A table of 15 crystals that contain arsenic is given below, with the mean nearest-neighbour distance, effective hole mass and effective electron mass of each. These quantities were computed with r2SCAN, and VASP was used for the calculations.

<table>
<tr><th>crystal</th><th>mean nearest-neighbour distance (Å)</th><th>hole mass (mₑ)</th><th>electron mass (mₑ)</th></tr>
<tr><td>Ga5SbAs3P (Cm)</td><td>2.438</td><td>0.123</td><td>0.056</td></tr>
<tr><td>AlGa2SbAs2 (I-4m2)</td><td>2.504</td><td>0.131</td><td>0.065</td></tr>
<tr><td>ZnSiSbAs (I2_12_12_1)</td><td>2.468</td><td>0.156</td><td>0.089</td></tr>
<tr><td>Ga2InAsP2 (P3m1)</td><td>2.420</td><td>0.170</td><td>0.087</td></tr>
<tr><td>Al5Ga2In3As10 (Pm)</td><td>2.476</td><td>0.192</td><td>0.088</td></tr>
<tr><td>Al5GaSb2As4 (Pmm2)</td><td>2.491</td><td>0.247</td><td>0.351</td></tr>
<tr><td>Al2GaB3As6 (P3m1)</td><td>2.200</td><td>0.255</td><td>0.211</td></tr>
<tr><td>B8SbAsP6 (Amm2)</td><td>1.980</td><td>0.266</td><td>0.298</td></tr>
<tr><td>CaSiAs2 (I-42d)</td><td>2.496</td><td>0.317</td><td>0.463</td></tr>
<tr><td>Ca2ZnAs2 (I4/mmm)</td><td>2.547</td><td>0.375</td><td>0.686</td></tr>
<tr><td>NaAsNCl (R3m)</td><td>2.363</td><td>0.703</td><td>0.534</td></tr>
<tr><td>Sc2AlGaAs4 (Amm2)</td><td>2.520</td><td>0.824</td><td>0.406</td></tr>
<tr><td>Cs4ZnAsP (R3m)</td><td>3.048</td><td>1.276</td><td>0.302</td></tr>
<tr><td>InAsO4 (Cmmm)</td><td>1.877</td><td>1.507</td><td>0.197</td></tr>
<tr><td>TaNbAs2O10 (Pm)</td><td>1.828</td><td>1.791</td><td>0.407</td></tr>
</table>

For Ca2ZnAs2, the effective electron mass is largest in the table, at 0.686 mₑ. For Ga5SbAs3P, it is smallest, at 0.056 mₑ. A larger effective electron mass mostly goes with a larger effective hole mass in this table, but not in every case.

An exception to this tendency is formed by CaSiAs2 and InAsO4. The effective electron mass of CaSiAs2 is larger (0.463 mₑ against 0.197 mₑ), yet its effective hole mass (0.317 mₑ) is smaller than that of InAsO4 (1.507 mₑ). Clearly different values of effective hole mass are obtained for Sc2AlGaAs4 (0.824 mₑ) and TaNbAs2O10 (1.791 mₑ), even though their effective electron mass is nearly the same (0.406 mₑ and 0.407 mₑ).